This table holds calculated change in volume per atom and substitution energy for 11 tellurium-doped crystals. The calculations used SevenNet-0 and were run in SevenNet.

\begin{tabular}{lrrrr}
\hline
crystal & crystal structure & defect & change in volume (\%) & substitution energy (eV) \\
\hline
Zr5S8 & R-3m & Te-doped, cell of 52 atoms & 1.31 & 1.283 \\
CaSe & rock salt & Te-doped, cell of 32 atoms & 1.62 & 0.916 \\
GaIn2SbAs2 & P3m1 & Te-doped, cell of 24 atoms & 2.84 & 0.029 \\
In3Sb2As & Imm2 & Te-doped, +2.25\% biaxial strain in the (001) plane, cell of 30 atoms & 0.58 & -0.428 \\
NbPbS2 & P6\_3/mmc & Te-doped, cell of 32 atoms & 1.58 & 1.101 \\
Si3N4 & P31c & Te-doped, cell of 28 atoms & 4.99 & 7.046 \\
Cs2ZnBr4 & Pnma & Te-doped, cell of 28 atoms & 2.01 & 2.315 \\
AlGa3In2Sb6 & Pmm2 & Te-doped, cell of 24 atoms & 0.90 & -0.384 \\
AlGaPN & P3m1 & Te-doped, −1\% biaxial strain in the (0001) plane, cell of 32 atoms & 1.95 & 0.992 \\
Cu2ZnSnSe4 & I-42m & Te-doped, cell of 32 atoms & 2.79 & 1.321 \\
In3Sb2P & P3m1 & Te-doped, cell of 24 atoms & 0.97 & -0.466 \\
\hline
\end{tabular}

At the top of the substitution energy range is Te-doped Si3N4 with 7.046 eV, and at the bottom is Te-doped In3Sb2P with -0.466 eV. Crystals with a higher substitution energy mostly have a larger change in volume per atom as well. An exception to this is Te-doped Zr5S8. Its substitution energy (1.283 eV) is higher than that of Te-doped GaIn2SbAs2 (0.029 eV), yet its change in volume per atom (1.31 %) is smaller than the 2.84 % of Te-doped GaIn2SbAs2. The mean substitution energy is -0.312 eV for the 4 crystals that contain indium and 2.139 eV for all other crystals in the table. All defects here are neutral. Their energies refer to atoms exchanged with the pure elements.